Computed maximum shift of a host atom and maximum gap near the Fermi level for point defects in crystals that contain gallium

Below are the maximum shift of a host atom and maximum gap near the Fermi level of 11 point defects in crystals that contain gallium, obtained from LDA calculations in CP2K.

\begin{tabular}{lrrrr}
\hline
crystal & crystal structure & defect & max. shift of a host atom (Å) & max. gap near the Fermi level (eV) \\
\hline
GaInS2 & P-6m2 & Ga vacancy, cell of 31 atoms & 1.10 & 0.32 \\
Al2GaInSe6 & R3 & H interstitial, cell of 31 atoms & 0.46 & 0.26 \\
GaN & wurtzite & H interstitial, cell of 37 atoms & 0.44 & 1.86 \\
Al2GaAsP2 & P3m1 & Ga vacancy, cell of 23 atoms & 0.25 & 0.86 \\
Al2GaAs3 & P3m1 & Ga interstitial, cell of 25 atoms & 0.18 & 0.60 \\
Ga2AsP & P-4m2 & Ga vacancy (next to 4 P), cell of 31 atoms & 0.17 & 0.86 \\
GaIn3Se3S & P3m1 & In-on-Ga antisite, cell of 32 atoms & 0.17 & 0.37 \\
Al6GaSb2As5 & R3m & As-on-Sb antisite (next to 4 Al), cell of 42 atoms & 0.14 & 0.24 \\
AlGa2InO6 & Cm & Al-on-Ga antisite (4-fold site), cell of 30 atoms & 0.08 & 1.95 \\
Ga4TeSeS2 & R3m & S-on-Se antisite, cell of 32 atoms & 0.04 & 0.26 \\
Al2GaInSb4 & I-42m & Ga-on-Al antisite, cell of 32 atoms & 0.01 & 0.58 \\
\hline
\end{tabular}

No crystal in the table exceeds the Al-on-Ga antisite in AlGa2InO6 in maximum gap near the Fermi level, at 1.95 eV, and none falls below the As-on-Sb antisite in Al6GaSb2As5, at 0.24 eV. Knowing the maximum gap near the Fermi level of a crystal in this set says little about its maximum shift of a host atom.